The table holds calculated electron affinity and minimum direct gap. It covers 9 films that contain oxygen. The calculations used PBE0@PBE in GPAW 26.7.0. The crystal structures were relaxed beforehand with a different method, PBEsol.

| crystal | crystal structure | film | electron affinity (eV) | minimum direct gap (eV) |
|---|---|---|---|---|
| RbSO2F(001) | P2_1/m | 13.6 Å | 1.27 | 6.49 |
| Sr2ZnWO6(010) | P2_1/c | 5.6 Å | 1.47 | 5.52 |
| NaNbO3(11-20) | R3c | 5.5 Å | 1.48 | 5.98 |
| ZrHfO4(010) | Pc | 5.2 Å | 2.39 | 6.54 |
| Mg2CdO3(110) | I4/mmm | 8.9 Å | 2.54 | 4.41 |
| Bi2SeO2(101) | I4/mmm | 11.1 Å | 2.73 | 2.83 |
| La2CdSnO6(001) | P2_1/c | 9.0 Å | 2.96 | 4.01 |
| SnSiO4(100) | Pmn2_1 | 7.4 Å | 5.25 | 2.98 |
| LiBiO3(11-20) | R-3c | 10.8 Å | 7.15 | 1.95 |

The electron affinity is largest for LiBiO3(11-20), 7.15 eV, and smallest for RbSO2F(001), 1.27 eV. As a rule, the electron affinity is smaller where the minimum direct gap is larger. The rule is not strict. Compare ZrHfO4(010) and Sr2ZnWO6(010). The minimum direct gap of ZrHfO4(010) is larger: 6.54 eV against 5.52 eV. But its electron affinity is larger: 2.39 eV against 1.47 eV.